**Computed elastic constant C33 and volume per atom for a set of crystals of four elements**

The following table reports the elastic constant C33 and volume per atom of 11 crystals of four elements. All values were computed at the SevenNet-0 level with SevenNet.

```
crystal             C33 (GPa)  volume per atom (Å³)
HfTi2MoN4 (P4mm)          397                  10.3
Zn6TeSeS4 (P3m1)          106                  22.2
CoNiPtSi6 (P3m1)          202                  14.0
ZnAg2GeS4 (I-42m)          73                  22.1
LuMn2AlAs (I4mm)          135                  16.2
Al4GaInN6 (P3m1)          337                  11.7
Zr4HfC2N3 (I4/mmm)        487                  12.5
BaSnCO (P3m1)             116                  20.3
Sc2AlBiO6 (P-6m2)         233                  13.2
CoNiPt4Ru2 (R-3m)         385                  14.1
CuSbSO (R3m)               41                  18.6
```

In general, a larger volume per atom is accompanied by a lower elastic constant C33. An exception is Zn6TeSeS4: its volume per atom (22.2 Å³) is larger than that of CuSbSO (18.6 Å³), yet its elastic constant C33 (106 GPa) is higher than that of CuSbSO (41 GPa). Another departure concerns CoNiPt4Ru2, whose volume per atom of 14.1 Å³ exceeds the 13.2 Å³ of Sc2AlBiO6, while its elastic constant C33 of 385 GPa is higher than the 233 GPa obtained for Sc2AlBiO6. The elastic constant C33 is highest for Zr4HfC2N3 (487 GPa) and lowest for CuSbSO (41 GPa).

Calculations of this kind do not establish whether all of these crystals can be made, and some of them exist only on paper.